Using FLEUR and PBEsol, the c-axis Drude plasma energy, Fermi velocity and c-axis product of resistivity and mean free path were calculated for 9 crystals of two elements, as listed in the table below. All calculations start from structures that had already been relaxed with PBE.

\begin{tabular}{lrrrr}
\hline
crystal & structure & c-axis Drude plasma energy (eV) & mean Fermi velocity (×10⁵ m/s) & c-axis product of resistivity and mean free path (×10⁻¹⁶ Ω m²) \\
\hline
LiPt & WC type & 3.3 & 8.53 & 32.06 \\
ZrH2 & I4/mmm & 3.7 & 4.17 & 18.20 \\
HfH2 & I4/mmm & 4.0 & 4.77 & 17.88 \\
AuPt & P4/mmm & 6.3 & 4.73 & 9.17 \\
AlAg & WC type & 6.9 & 9.98 & 11.85 \\
NbRh & P4/mmm & 7.6 & 5.91 & 5.69 \\
NbIr & P4/mmm & 7.6 & 6.08 & 6.27 \\
IrRu & WC type & 7.8 & 5.12 & 4.88 \\
AgAu & P4/mmm & 8.0 & 12.10 & 10.41 \\
\hline
\end{tabular}

In general, where the c-axis product of resistivity and mean free path is larger, the c-axis Drude plasma energy is lower, with some exceptions. AgAu and NbRh go against this: AgAu has a c-axis product of resistivity and mean free path of 10.41 ×10⁻¹⁶ Ω m² and NbRh one of 5.69 ×10⁻¹⁶ Ω m², but the c-axis Drude plasma energy is 8.0 eV for AgAu and 7.6 eV for NbRh, so that of AgAu is higher. Looking at the c-axis product of resistivity and mean free path, IrRu is at the low end of the table with 4.88 ×10⁻¹⁶ Ω m² and LiPt at the high end with 32.06 ×10⁻¹⁶ Ω m².